### Calculated transverse speed of sound and minimum optical phonon frequency of crystals that contain iron

Calculations with MACE-MPA-0 in MACE gave transverse speed of sound and minimum optical phonon frequency for 17 crystals that contain iron. The results are listed below.

| crystal | transverse speed of sound (km/s) | min. optical phonon at Γ (cm⁻¹) |
|---|---|---|
| Ti3Fe3Sn2 (P-6m2) | 1.9 | 67.3 |
| Fe7Ni2 (P-31m) | 1.9 | 91.8 |
| ScFeAu2O4 (P-3m1) | 2.2 | 51.8 |
| Fe2Pd3Pt3 (P4mm) | 2.5 | 89.6 |
| FeNi2Pt (C2/m) | 2.6 | 108.3 |
| ZrFeH2 (Cmmm) | 2.7 | -224.8 |
| MnFe2 (I4/mmm) | 2.8 | 88.6 |
| FeNi2Rh (P3m1) | 2.8 | 89.6 |
| Fe2CoNi3Pt2 (Pmmm) | 2.9 | 97.5 |
| InFeCo2 (P4/mmm) | 2.9 | 130.8 |
| FeCo3Ni3Pt (P-4m2) | 3.1 | 117.2 |
| Fe3Co2Ni (P-3m1) | 3.1 | 129.9 |
| FeCo3Ni3Pd (P4mm) | 3.2 | 124.4 |
| Fe2CoNi4Pd (C2/m) | 3.3 | 102.9 |
| MnFeCoNi5 (Pmm2) | 3.4 | 145.4 |
| Cr3Fe3Ni2N2 (P-4m2) | 3.8 | 111.3 |
| VAlFe2 (Heusler) | 4.4 | 247.8 |

Where the minimum optical phonon frequency is higher, the transverse speed of sound is mostly higher too. Fe7Ni2 and ZrFeH2 break the trend. The minimum optical phonon frequency is higher for Fe7Ni2 (91.8 cm⁻¹) than for ZrFeH2 (-224.8 cm⁻¹). The transverse speed of sound is lower for Fe7Ni2 (1.9 km/s) than for ZrFeH2 (2.7 km/s). VAlFe2 has the highest minimum optical phonon frequency in the table, 247.8 cm⁻¹. The lowest minimum optical phonon frequency belongs to ZrFeH2, with -224.8 cm⁻¹. Phonon frequencies are listed in the table. A negative value marks an imaginary frequency. An imaginary frequency means that the structure is not stable in this form. These calculations do not show whether all of these crystals can be made. Some exist only on paper.